A table of outward shift of the neighbours, maximum shift of a host atom and defect formation energy for point defects in crystals that contain sulfur

For 9 point defects in crystals that contain sulfur, the outward shift of the neighbours, maximum shift of a host atom and defect formation energy were calculated with r2SCAN+D3(BJ)-ATM. The calculations were done in the unnamed plane-wave code. The table shows the results.

| crystal | crystal structure | defect | mean outward shift of neighbours (Å) | max. shift of a host atom (Å) | defect formation energy (eV) |
|---|---|---|---|---|---|
| In4SeS5 | C2 | Se-on-S antisite (site 1 of 3), cell of 40 atoms | 0.07 | 0.110 | 0.360 |
| Zn5Cd2Se2S5 | R3m | Zn vacancy (site 1 of 5), cell of 41 atoms | −0.01 | 0.260 | 4.502 |
| Hf2SeS3 | P3m1 | Se vacancy, cell of 23 atoms | 0.00 | 0.033 | 4.045 |
| Ga3InSeS3 | P3m1 | Se vacancy, cell of 31 atoms | −0.18 | 0.186 | 3.034 |
| NbMoSe2S2 | P3m1 | Mo vacancy, cell of 23 atoms | 0.06 | 0.496 | 5.511 |
| Hf5Se9S | P3m1 | Se vacancy (site 5 of 9), cell of 44 atoms | 0.33 | 0.350 | 4.112 |
| Mo2SeS3 | Pm | S vacancy (site 1 of 3), cell of 35 atoms | −0.01 | 0.092 | 3.349 |
| Be4CdSe2S3 | R3m | Se-on-S antisite (site 1 of 3), cell of 40 atoms | 0.08 | 0.086 | 0.545 |
| TaBiS4 | Cm | Ta vacancy, cell of 35 atoms | −0.09 | 1.185 | 4.948 |

The table spans values of the maximum shift of a host atom from 0.033 Å to 1.185 Å. The top value is found for the Ta vacancy in TaBiS4. The bottom value is found for the Se vacancy in Hf2SeS3. Most crystals with a higher defect formation energy also show a larger maximum shift of a host atom. This does not have to hold for every pair. One exception can be seen when the Se vacancy in Hf2SeS3 is compared with the Se-on-S antisite in In4SeS5. The Se vacancy in Hf2SeS3 has the higher defect formation energy, 4.045 eV against 0.360 eV. But its maximum shift of a host atom is smaller, 0.033 Å against 0.110 Å. Every defect in this list is neutral. Atoms are exchanged with the pure elements to form it, and the energies are given on that basis.